Here are 13 crystals of three elements, each with its formation energy and volume per atom. The numbers come from calculations with PET-OMat-S, run in UPET.

| crystal | structure | formation energy (eV/atom) | volume per atom (Å³) |
|---|---|---|---|
| Ti3GeC2 | P6_3/mmc | -0.888 | 12.410 |
| TiAlRu2 | Heusler | -0.744 | 14.108 |
| ZnCd2S3 | Cmc2_1 | -0.700 | 24.000 |
| YGa3Ni | Cmmm | -0.506 | 18.400 |
| Eu2CdHg | Heusler | -0.479 | 30.037 |
| Ta3VS10 | P4mm | -0.444 | 33.414 |
| CrFe3Si4 | R3 | -0.435 | 11.340 |
| Sb2Te2S | C2/m | -0.133 | 32.811 |
| Al4AgAu | Cccm | -0.088 | 17.783 |
| NiCuPt | P3m1 | -0.033 | 13.000 |
| Fe9Ni2Pt | P4/mmm | -0.003 | 12.074 |
| Mn2ZnCu | P4/mmm | 0.113 | 13.440 |
| InCo4Bi | P-6m2 | 0.408 | 14.647 |

Knowing the formation energy of a crystal here says little about its volume per atom. Crystals that contain sulfur number 3 here. They have a mean volume per atom of 30.075 Å³, while the others have one of 15.724 Å³. The volume per atom is largest for Ta3VS10 (33.414 Å³) and smallest for CrFe3Si4 (11.340 Å³).